**Band gaps for a set of crystals of space group P3m1 that contain sulfur**

The table lists the band gaps of 9 crystals of space group P3m1 that contain sulfur, calculated with PBE0 in VASP. The crystal structures had been relaxed beforehand with a different method, PBE+D3(BJ). The mean atomic mass in the table is not a result of the calculations. It follows directly from the chemical formula.

```
crystal      mean atomic mass (u)  band gap (eV)
In4Te2SeS                  103.19          1.469
Ga4Tl4Se5S3                 99.22          1.272
In8Te2Se3S3                 94.18          1.496
ZrHf2Se2S4                  81.60          1.804
Ga4Te2SeS                   80.64          1.775
ZrSnSe3S                    79.82          1.762
Ga8Te2Se3S3                 71.63          1.699
Ga3InSe2S2                  68.26          2.503
Al4Te2SeS                   59.27          2.246
```

Of all crystals listed, Ga3InSe2S2 has the largest band gap (2.503 eV), while Ga4Tl4Se5S3 has the smallest band gap (1.272 eV). There is a tendency for the mean atomic mass to be lower where the band gap is larger. ZrHf2Se2S4 and Ga8Te2Se3S3 run against this tendency. ZrHf2Se2S4 has the larger band gap of the two (1.804 eV against 1.699 eV), yet its mean atomic mass is higher (81.60 u against 71.63 u).